Computed formation energy and volume per atom for a set of crystals of space group Imm2 that contain nitrogen

The following table summarises calculated formation energy and volume per atom for 14 crystals of space group Imm2 that contain nitrogen, obtained with PBEsol in VASP.

<table>
<tr><th>crystal</th><th>formation energy (eV/atom)</th><th>volume per atom (Å³)</th></tr>
<tr><td>ZrHfTi3N5</td><td>−1.92</td><td>10.308</td></tr>
<tr><td>ZrHf2CN2</td><td>−1.70</td><td>11.799</td></tr>
<tr><td>HfTaNbN3</td><td>−1.45</td><td>10.809</td></tr>
<tr><td>LaSc3InN5</td><td>−1.40</td><td>12.934</td></tr>
<tr><td>Hf4NbC3N2</td><td>−1.36</td><td>11.636</td></tr>
<tr><td>Zr4NbC3N2</td><td>−1.30</td><td>12.027</td></tr>
<tr><td>ZrHf2W2N5</td><td>−1.24</td><td>10.848</td></tr>
<tr><td>Al3AsN2</td><td>−0.92</td><td>13.432</td></tr>
<tr><td>Ta5VC3N3</td><td>−0.75</td><td>11.360</td></tr>
<tr><td>AlGa4PN4</td><td>−0.55</td><td>12.691</td></tr>
<tr><td>Ga3PN2</td><td>−0.39</td><td>13.854</td></tr>
<tr><td>In2BAsN2</td><td>−0.12</td><td>14.746</td></tr>
<tr><td>GaIn4N5</td><td>−0.11</td><td>14.609</td></tr>
<tr><td>AlGa2In5As2N6</td><td>−0.10</td><td>16.393</td></tr>
</table>

In these crystals, a higher formation energy generally goes along with a larger volume per atom. A counterexample is provided by Ta5VC3N3, whose formation energy of −0.75 eV/atom is higher than the −1.40 eV/atom of LaSc3InN5, while its volume per atom of 11.360 Å³ is smaller than that of LaSc3InN5, which is 12.934 Å³.